Results for crystals that contain sulfur: minimum direct gaps

For 12 crystals that contain sulfur we calculated the minimum direct gaps with revTPSS in VASP 6.6.1, and the results are in the table below. These calculations start from structures that had already been relaxed with r2SCAN. The mean atomic mass is not a calculated result. It follows directly from the formula.

```json
[
  {"crystal": "Mg5Se2S3", "structure": "I-4m2", "mean atomic mass (u)": 37.56, "minimum direct gap (eV)": 3.2},
  {"crystal": "SrS", "structure": "rock salt", "mean atomic mass (u)": 59.84, "minimum direct gap (eV)": 3.0},
  {"crystal": "ZnS", "structure": "P6_3mc", "mean atomic mass (u)": 48.72, "minimum direct gap (eV)": 2.3},
  {"crystal": "ZnS", "structure": "zinc blende", "mean atomic mass (u)": 48.72, "minimum direct gap (eV)": 2.3},
  {"crystal": "MgCdS2", "structure": "P4/mmm", "mean atomic mass (u)": 50.21, "minimum direct gap (eV)": 1.6},
  {"crystal": "Cd4Pb2Se3S3", "structure": "P3m1", "mean atomic mass (u)": 99.76, "minimum direct gap (eV)": 1.5},
  {"crystal": "Zn3CdSe3S", "structure": "R3m", "mean atomic mass (u)": 72.19, "minimum direct gap (eV)": 1.3},
  {"crystal": "Mg4Hg2Te4SeS", "structure": "C2", "mean atomic mass (u)": 93.32, "minimum direct gap (eV)": 1.1},
  {"crystal": "WS3", "structure": "P4/ncc", "mean atomic mass (u)": 70.00, "minimum direct gap (eV)": 1.0},
  {"crystal": "Cd3Se2S", "structure": "Cmc2_1", "mean atomic mass (u)": 87.87, "minimum direct gap (eV)": 1.0},
  {"crystal": "InAgS2", "structure": "I-42d", "mean atomic mass (u)": 71.70, "minimum direct gap (eV)": 0.5},
  {"crystal": "CdHgS2", "structure": "Pmn2_1", "mean atomic mass (u)": 94.28, "minimum direct gap (eV)": 0.4}
]
```

Mg5Se2S3 comes out with the largest minimum direct gap, at 3.2 eV, while CdHgS2 has the smallest minimum direct gap, at 0.4 eV. On the whole, the minimum direct gap and the mean atomic mass move in opposite directions: a larger minimum direct gap tends to come with a lower mean atomic mass. The trend breaks for Cd4Pb2Se3S3 and InAgS2. Cd4Pb2Se3S3 has a minimum direct gap of 1.5 eV and InAgS2 one of 0.5 eV, yet the mean atomic mass is 99.76 u for Cd4Pb2Se3S3 and 71.70 u for InAgS2, so higher for Cd4Pb2Se3S3.